Table of density and mean nearest-neighbour distance for crystals that contain silicon

Listed here are 8 crystals that contain silicon with their density and mean nearest-neighbour distance, calculated at the PBE level using ABINIT. I obtained the mean atomic mass from the formula, not from the calculations.

| crystal | structure | mean atomic mass (u) | density (g/cm³) | mean nearest-neighbour distance (Å) |
|---|---|---|---|---|
| Ru4Si3Pb | R3 | 87 | 9.675 | 2.4596 |
| ZnSiP2 | I-42d | 39 | 3.331 | 2.2994 |
| CeCuSiH | P-3m1 | 58 | 6.391 | 2.1248 |
| SiGe3O8 | Cmmm | 31 | 5.621 | 1.8421 |
| MgSiO3 | C2/c | 20 | 2.991 | 1.7088 |
| Si3Sn | P3m1 | 51 | 3.510 | 2.4509 |
| TaSi | I-4m2 | 105 | 10.263 | 2.5394 |
| SiC | R3m | 20 | 3.179 | 1.8933 |

Among these crystals, the mean nearest-neighbour distance reaches its maximum of 2.5394 Å for TaSi and its minimum of 1.7088 Å for MgSiO3. Crystals with a larger mean nearest-neighbour distance mostly have a higher mean atomic mass as well. Compared with CeCuSiH, ZnSiP2 has a larger mean nearest-neighbour distance, 2.2994 Å against 2.1248 Å. Its mean atomic mass, however, is lower: 39 u for ZnSiP2 and 58 u for CeCuSiH. Ru4Si3Pb and Si3Sn are almost alike in mean nearest-neighbour distance, at 2.4596 Å and 2.4509 Å, while their mean atomic mass differs clearly, being 87 u for Ru4Si3Pb and 51 u for Si3Sn.